Band gaps of crystals that contain yttrium

11 crystals that contain yttrium listed. Their band gaps were calculated with HSE06, run in the unnamed plane-wave code. Relaxation was done separately, with PBE. Mean atomic mass here is a formula value, not an output of the runs.

```json
[
  {"crystal": "Y3Au3SeS5", "structure": "R3", "mean atomic mass (u)": 91.4, "band gap (eV)": 0.836},
  {"crystal": "YAuS2", "structure": "P3m1", "mean atomic mass (u)": 87.5, "band gap (eV)": 0.887},
  {"crystal": "YCd4SbS4", "structure": "P4/mmm", "mean atomic mass (u)": 78.9, "band gap (eV)": 0.000},
  {"crystal": "YCd4SbS3O", "structure": "Pmmm", "mean atomic mass (u)": 77.2, "band gap (eV)": 0.000},
  {"crystal": "La2YAlO6", "structure": "P4/mmm", "mean atomic mass (u)": 49.0, "band gap (eV)": 3.301},
  {"crystal": "YAl2BiO6", "structure": "R32", "mean atomic mass (u)": 44.8, "band gap (eV)": 3.711},
  {"crystal": "YNbO4", "structure": "Cmmm", "mean atomic mass (u)": 41.0, "band gap (eV)": 3.725},
  {"crystal": "YScO3", "structure": "R32", "mean atomic mass (u)": 36.4, "band gap (eV)": 6.132},
  {"crystal": "YScO3", "structure": "I4/mcm", "mean atomic mass (u)": 36.4, "band gap (eV)": 4.524},
  {"crystal": "YScAlN3", "structure": "C2/c", "mean atomic mass (u)": 33.8, "band gap (eV)": 1.651},
  {"crystal": "YAlO3", "structure": "cubic perovskite", "mean atomic mass (u)": 32.8, "band gap (eV)": 4.348}
]
```

Mean band gap for the 4 crystals that contain sulfur: 0.431 eV. For the rest: 3.913 eV. Trend: larger band gap, lower mean atomic mass. It holds for most rows, not all. YNbO4 and YScAlN3 go against this. Band gap: 3.725 eV for YNbO4, 1.651 eV for YScAlN3. Mean atomic mass: 41.0 u for YNbO4, 33.8 u for YScAlN3. So YNbO4 has the larger band gap but the higher mean atomic mass.